The band gap, density and volume per atom of crystals that contain calcium

The 7 crystals that contain calcium in the table below are compared by their band gap, density and volume per atom, which were computed with VASP at the PBE+D4 level. The mean atomic mass is included for comparison, and it is obtained from the chemical formula rather than from the calculations.

```
crystal   structure  band gap (eV)  density (g/cm³)  mean atomic mass (u)  volume per atom (Å³)
Ca2BrCl3       P3m1            5.0              2.6                    44                  28.7
CaCdBr4        P2/m            3.0              4.3                    79                  30.5
CaS       rock salt            2.3              2.6                    36                  22.7
CaCdI4         P2/m            2.3              4.9                   110                  37.3
Ba2CaN2      I4/mmm            0.0              4.5                    69                  25.4
Ca2Bi        I4/mmm            0.0              4.9                    96                  32.6
CaIn2Si2       P4mm            0.0              4.0                    65                  27.2
```

At 37.3 Å³, the volume per atom of CaCdI4 is the largest in the table, whereas CaS has the smallest volume per atom, with 22.7 Å³. The volume per atom and the mean atomic mass appear to be linked, since a larger volume per atom generally comes with a higher mean atomic mass in this set. Ca2BrCl3 does not follow this trend, however: its volume per atom is larger than that of Ba2CaN2 (28.7 Å³ against 25.4 Å³), yet its mean atomic mass, 44 u, is lower than the 69 u of Ba2CaN2.

With PBE+D4, calculated band gaps usually come out smaller than measured values.